**Crystals that contain oxygen: Poisson's ratio, longitudinal speed of sound and bulk modulus**

For 16 crystals that contain oxygen, the Poisson's ratio, longitudinal speed of sound and bulk modulus were calculated in MACE 0.3.16 at the MACE-MPA-0 level and are listed in the table. Mean atomic masses come directly from the formulas, not from the calculations.

```
crystal             structure  Poisson's ratio  mean atomic mass (u)  longitudinal speed of sound (km/s)  bulk modulus (GPa)
GeSiO3       cubic perovskite            0.299                  29.7                                 8.8               246.5
VZnO3                    Cmcm            0.396                  32.9                                 6.1               108.2
CuSnO3                   C2/m            0.324                  46.1                                 4.8                85.9
ScIn3O6                    Pc            0.312                  48.5                                 6.3               161.1
Cs6I4O                   R-3c            0.272                 120.1                                 2.0                 9.4
Cu2GeSnO6                  R3            0.369                  41.4                                 6.2               176.4
Sr2HfSiO6               Fm-3m            0.245                  47.8                                 7.1               186.5
Zr4Zn3SnO12              Im-3            0.334                  43.6                                 6.7               172.5
Ca3Ru2O7               I4/mmm            0.363                  36.2                                 6.7               152.1
Ca8Bi3PO2                Amm2            0.228                  72.2                                 4.3                44.6
MgZn3CdO5                  Cm            0.359                  41.3                                 5.6               112.6
NaLiIr2O6                  R3            0.334                  51.0                                 5.4               155.1
Mg2Zn3CdO6                 C2            0.351                  37.8                                 5.7               110.8
Ba3Hf2SnO9              P-3m1            0.246                  68.8                                 5.9               149.6
Ba2TiSiO6               Fm-3m            0.240                  44.7                                 7.5               186.5
SrCaRu2O6              P4/mmm            0.371                  42.6                                 6.4               171.8
```

There is a general tendency for the longitudinal speed of sound to be higher in crystals where the bulk modulus is higher. An exception appears with NaLiIr2O6, whose bulk modulus of 155.1 GPa exceeds that of VZnO3 (108.2 GPa). Its longitudinal speed of sound, 5.4 km/s, is nevertheless lower than that of VZnO3, 6.1 km/s. The same happens for Cu2GeSnO6 compared with Ca3Ru2O7. With 176.4 GPa against 152.1 GPa, Cu2GeSnO6 has the higher bulk modulus of the two, while its longitudinal speed of sound (6.2 km/s) is lower than that of Ca3Ru2O7 (6.7 km/s).